We calculated the elastic constant C44 and longitudinal speed of sound of 15 crystals that contain magnesium with PBEsol. The calculations used VASP 6.6.1. The table gives the results.

| crystal | C44 (GPa) | longitudinal speed of sound (km/s) |
|---|---|---|
| Mg4Ta2S9 (P-3c1) | 7.8 | 4.804 |
| SrMgGe (half-Heusler) | 12.8 | 4.225 |
| MgZn2Te3 (P3m1) | 14.7 | 3.713 |
| MgZnSe2 (P6_3mc) | 15.8 | 4.393 |
| MgGeSe3 (R-3) | 17.6 | 4.256 |
| LiMgAs (half-Heusler) | 38.5 | 5.716 |
| MgZn2Se3 (P-3m1) | 40.8 | 4.767 |
| CaMg2P2 (P-3m1) | 48.8 | 7.072 |
| MgSiP2 (I-42d) | 50.0 | 7.186 |
| CaMg2BiN (P4/mmm) | 53.1 | 5.078 |
| MgCuP (P4/nmm) | 60.2 | 6.075 |
| Ca2MgAsN (P4/mmm) | 63.6 | 6.698 |
| MgZn4O5 (I-4m2) | 66.3 | 6.153 |
| MgPd3 (Cu3Au type) | 75.7 | 4.750 |
| Mg6TeSO12 (R-3) | 78.9 | 7.711 |

In most cases, a higher longitudinal speed of sound goes with a higher elastic constant C44. An exception is CaMg2P2. Its longitudinal speed of sound of 7.072 km/s is higher than the 4.750 km/s of MgPd3. Its elastic constant C44 of 48.8 GPa is lower than the 75.7 GPa of MgPd3. The longitudinal speed of sound is highest for Mg6TeSO12, at 7.711 km/s, and lowest for MgZn2Te3, at 3.713 km/s. MgZn2Se3 and MgPd3 nearly match in longitudinal speed of sound: 4.767 km/s against 4.750 km/s. In elastic constant C44 they do not: 40.8 GPa against 75.7 GPa. The 3 crystals that contain phosphorus have a mean longitudinal speed of sound of 6.778 km/s. The others have a mean of 5.189 km/s.